# Calculated density of states near the Fermi level and work function: films that contain titanium

Here you find 11 films that contain titanium. For each of them, the density of states near the Fermi level and work function were calculated with LDA in GPAW 26.7.0, and the table shows the results. The structures used here come from an earlier relaxation with PBEsol, not with the method of the present calculations.

| crystal | crystal structure | film | DOS within 0.2 eV of the Fermi level (states/eV per atom) | work function (eV) |
|---|---|---|---|---|
| TiC(10-10) | P6_3/mmc | 12.4 Å | 0.145 | 4.0 |
| TiPdSi2(100) | Pmn2_1 | 7.8 Å | 0.475 | 4.7 |
| ZrTiSi2Ge2(100) | C2 | 4.4 Å | 0.606 | 4.4 |
| TiAl4Co(010) | – | 10 Å, Al at the surface | 0.680 | 4.4 |
| TiH2(101) | I4/mmm | 5.0 Å | 0.700 | 4.5 |
| TiPtSiGe(100) | – | 7 Å, Pt at the surface | 0.718 | 5.1 |
| Ti2SiGe(100) | C2/m | 8.7 Å | 0.726 | 4.0 |
| TiB(001) | Pnma | 9.1 Å | 0.745 | 3.9 |
| TiSi2(001) | Fddd | 4.3 Å | 0.795 | 4.2 |
| TiAu2(110) | I4/mmm | 7.2 Å | 0.918 | 5.0 |
| TiMo(010) | Cmmm | 13.9 Å | 1.176 | 4.9 |

The largest work function in the table belongs to TiPtSiGe(100) and the smallest work function to TiB(001). In this table, the density of states near the Fermi level and the work function show no clear relation. The density of states near the Fermi level is practically the same for TiPtSiGe(100) (0.718 states/eV per atom) and for Ti2SiGe(100) (0.726 states/eV per atom). Even so, the work function of TiPtSiGe(100) is 5.1 eV and that of Ti2SiGe(100) is 4.0 eV.